Crystals of space group P3m1 that contain phosphorus and their calculated minimum direct gaps

For 17 crystals of space group P3m1 that contain phosphorus, the minimum direct gaps were calculated with HSE06 using VASP, and the results are collected in the table below. The calculations were performed on crystal structures that had first been relaxed with PBE. It should be kept in mind that the mean atomic mass follows from the formula and is therefore not an outcome of the calculations.

\begin{tabular}{lrr}
\hline
crystal & minimum direct gap (eV) & mean atomic mass (u) \\
\hline
SiSnP2 & 1.92 & 52.2 \\
AlGaSbP & 0.80 & 62.4 \\
AlIn2P3 & 1.90 & 58.3 \\
AlBSbP & 1.81 & 47.6 \\
GaBPN & 1.35 & 31.4 \\
B3P2N & 1.44 & 18.1 \\
Ga3InAsP3 & 1.40 & 61.5 \\
In6AsP5 & 0.94 & 76.6 \\
AlTlAsP & 0.21 & 84.3 \\
K2Sn2SbP & 0.64 & 78.1 \\
MgSnP2 & 0.28 & 51.2 \\
Al2GaP3 & 2.93 & 36.1 \\
Al3SbAsP & 1.30 & 51.4 \\
AlB2AsP2 & 2.35 & 30.9 \\
AlInP2 & 2.30 & 50.9 \\
GaAlP2 & 2.39 & 39.7 \\
B3SbAsP & 2.12 & 43.3 \\
\hline
\end{tabular}

The largest minimum direct gap in the table belongs to Al2GaP3, at 2.93 eV, while the smallest is that of AlTlAsP, at 0.21 eV. Crystals with a larger minimum direct gap tend to have a lower mean atomic mass, although the relation is not strict. The tendency does not hold for SiSnP2 and GaBPN. The minimum direct gap is 1.92 eV for SiSnP2 and 1.35 eV for GaBPN, but the mean atomic mass of SiSnP2, 52.2 u, is higher than the 31.4 u of GaBPN. The same irregularity appears for AlInP2 relative to B3P2N. Here AlInP2 has the larger minimum direct gap of the two, with 2.30 eV against 1.44 eV, and yet its mean atomic mass is higher, amounting to 50.9 u as against 18.1 u for B3P2N. Among the 3 crystals that contain tin, the minimum direct gap averages 0.95 eV, whereas the remaining crystals average 1.66 eV. Some of the crystals considered here exist only on paper, and calculations of this kind cannot reveal which of them can be made.